### C-axis product of resistivity and mean free path, Fermi velocity and Drude plasma energy of crystals that contain hafnium

Quantum ESPRESSO was used to calculate the c-axis product of resistivity and mean free path, Fermi velocity and Drude plasma energy of 13 crystals that contain hafnium with PBEsol, and the results were entered in the table.

| crystal | structure | c-axis product of resistivity and mean free path (×10⁻¹⁶ Ω m²) | mean Fermi velocity (×10⁵ m/s) | Drude plasma energy (eV) |
|---|---|---|---|---|
| HfTiC | R3m | 18.534 | 3.3 | 3.7 |
| HfMoC | R3m | 12.107 | 3.3 | 3.9 |
| HfTaC | R3m | 7.836 | 4.2 | 4.8 |
| HfMoSi | P3m1 | 26.054 | 4.2 | 4.2 |
| HfTiSiC | R3m | 15.430 | 4.8 | 4.7 |
| Hf2Pd | I4/mmm | 12.187 | 4.9 | 4.7 |
| ZrHfN2 | R3m | 12.558 | 6.4 | 5.2 |
| HfSiCN | R3m | 11.167 | 6.6 | 5.6 |
| HfTiCN | R3m | 9.301 | 6.7 | 6.2 |
| HfTaCN | R3m | 12.838 | 7.9 | 7.0 |
| HfTaC2 | P4/mmm | 8.955 | 8.0 | 6.6 |
| HfTaCN | P4/mmm | 6.945 | 9.1 | 8.0 |
| Hf2CN | R-3m | 10.444 | 9.1 | 6.9 |

A mean Fermi velocity of 7.6 ×10⁵ m/s was found for the 6 crystals that contain nitrogen, compared with 4.7 ×10⁵ m/s for the remainder. The table showed a tendency for crystals of higher Drude plasma energy to have a higher Fermi velocity. The tendency did not hold for HfTaC and HfTiSiC. With a higher Drude plasma energy (4.8 eV against 4.7 eV), HfTaC nevertheless had the lower Fermi velocity of the two (4.2 ×10⁵ m/s against 4.8 ×10⁵ m/s).

Calculations of this kind did not show whether all of these crystals can be made, and some of them exist only on paper.